**Comparing band gap and shear modulus across crystals that contain nitrogen**

Below are 8 crystals that contain nitrogen. Their band gap and shear modulus come from calculations with r2SCAN+rVV10 in the unnamed code.

| crystal | band gap (eV) | shear modulus (GPa) |
|---|---|---|
| AlN (P-6m2) | 2.413 | 54 |
| BN (P-6m2) | 4.863 | 101 |
| GaAlN2 (P-4m2) | 3.371 | 121 |
| Sc3InN4 (Pmmm) | 1.061 | 145 |
| Sc3GaN4 (Pmmm) | 0.872 | 149 |
| Sc3AlN4 (Pmmm) | 0.670 | 170 |
| Ti2CN (P4/mmm) | 0.000 | 214 |
| BN (rock salt) | 1.345 | 332 |

In most cases, a higher shear modulus goes with a smaller band gap. There may be exceptions. The trend does not hold for BN (rock salt) and Sc3GaN4. BN (rock salt) has a shear modulus of 332 GPa and Sc3GaN4 one of 149 GPa. Still, the band gap of BN (rock salt) is larger: 1.345 eV against 0.872 eV. The mean band gap is 0.868 eV for the 3 crystals that contain scandium. It is 2.398 eV for the other crystals.